I calculated the densities of states near the Fermi level of 8 crystals of space group P4mm with r2SCAN, using VASP, and collected the results in the table below. All structures come from an earlier relaxation with r2SCAN+rVV10, and I used them as they were. Unlike the other columns, the mean atomic mass needs no calculation beyond the formula.

<table>
<tr><th>crystal</th><th>mean atomic mass (u)</th><th>DOS within 0.2 eV of the Fermi level (states/eV per atom)</th></tr>
<tr><td>CdPbSe2</td><td>119.4</td><td>0.115</td></tr>
<tr><td>CdSnSe2</td><td>97.3</td><td>0.126</td></tr>
<tr><td>CdGeSe2</td><td>85.7</td><td>0.197</td></tr>
<tr><td>CuSn3O4</td><td>60.5</td><td>0.201</td></tr>
<tr><td>ZnCuO2</td><td>40.2</td><td>0.205</td></tr>
<tr><td>GeSnI2O2</td><td>79.5</td><td>0.339</td></tr>
<tr><td>GeSnCl2O2</td><td>49.0</td><td>0.410</td></tr>
<tr><td>GeSnBr2O2</td><td>63.9</td><td>0.498</td></tr>
</table>

- The mean atomic mass and the density of states near the Fermi level tend to run against each other: where the mean atomic mass is higher, the density of states near the Fermi level is mostly lower.
- This does not hold for GeSnBr2O2 and ZnCuO2: GeSnBr2O2 has the higher mean atomic mass of the two, 63.9 u against 40.2 u, and still the higher density of states near the Fermi level, 0.498 states/eV per atom against 0.205 states/eV per atom.
- Of the crystals in the table, 4 contain germanium. Their mean density of states near the Fermi level is 0.361 states/eV per atom, while the others average 0.162 states/eV per atom.